Using MACE with MACE-MPA-0, the surface energy and mean nearest-neighbour distance were calculated for 10 films with (100) faces, and the results are gathered in the table.

| crystal | crystal structure | film | surface energy (J/m²) | mean nearest-neighbour distance (Å) |
|---|---|---|---|---|
| Al3AsN2(100) | Imm2 | 4.9 Å | 1.2 | 1.960 |
| SrTiO3(100) | I4/mcm | 11.0 Å | 0.9 | 2.006 |
| Mg2ZnO3(100) | C2/m | 12.8 Å | 0.7 | 2.126 |
| La2NiS4(100) | I4/mmm | 9.4 Å | 0.3 | 2.528 |
| Al4CuIr(100) | I422 | 12.2 Å | 1.5 | 2.528 |
| WMoSi4(100) | Cmmm | 11.2 Å | 2.1 | 2.549 |
| BaFe2As2(100) | I4/mmm | 4.0 Å | 0.9 | 2.559 |
| Ga3In2As5(100) | C2 | 13.8 Å | 0.7 | 2.561 |
| LaPd2As2(100) | I4/mmm | 8.7 Å | 0.9 | 2.629 |
| Lu2Al2SiGe(100) | Imm2 | 4.0 Å | 1.0 | 2.629 |

We find no consistent pattern linking the mean nearest-neighbour distance to the surface energy in this table. The mean nearest-neighbour distance of La2NiS4(100), 2.528 Å, is close to that of WMoSi4(100), 2.549 Å. Their surface energy values, however, are clearly apart (0.3 J/m² for La2NiS4(100) and 2.1 J/m² for WMoSi4(100)).